Here we look at 7 point defects in crystals that contain oxygen. Their outward shift of the neighbours, maximum shift of a host atom, maximum atomic spin moment and gap between filled and empty levels were calculated with r2SCAN, using VASP, and are collected in the table.

```
crystal,crystal structure,defect,mean outward shift of neighbours (Å),max. shift of a host atom (Å),max. spin moment of an atom (μB),gap between filled and empty levels (eV)
MgZnSnO4,Imma,"Mg-on-Sn antisite, cell of 28 atoms",0.03,0.1,0.284,0.00
MgZn5O6,C222,"Zn vacancy (site 3 of 3), cell of 23 atoms",0.26,0.3,0.370,0.00
Cd2SnO4,spinel,"Cd vacancy, cell of 27 atoms",0.14,0.2,0.189,0.00
Si2GeSnO8,Cmm2,"Si vacancy (site 1 of 2), cell of 23 atoms",0.13,0.2,0.581,0.00
Mg2TiSiO6,R3,"Mg vacancy (site 2 of 2), cell of 39 atoms",0.10,0.2,0.216,0.00
Al3InO6,R3,"Al vacancy (site 2 of 3), cell of 39 atoms",0.20,0.3,0.526,0.08
Ba3ZrTi2O9,Amm2,"Ba vacancy (site 1 of 2), cell of 29 atoms",0.06,0.1,0.219,0.00
```

On the whole, a larger maximum shift of a host atom goes with a larger outward shift of the neighbours in this table. Of the crystals in the table, the Zn vacancy in MgZn5O6 has the largest outward shift of the neighbours, 0.26 Å, and the Mg-on-Sn antisite in MgZnSnO4 the smallest, 0.03 Å.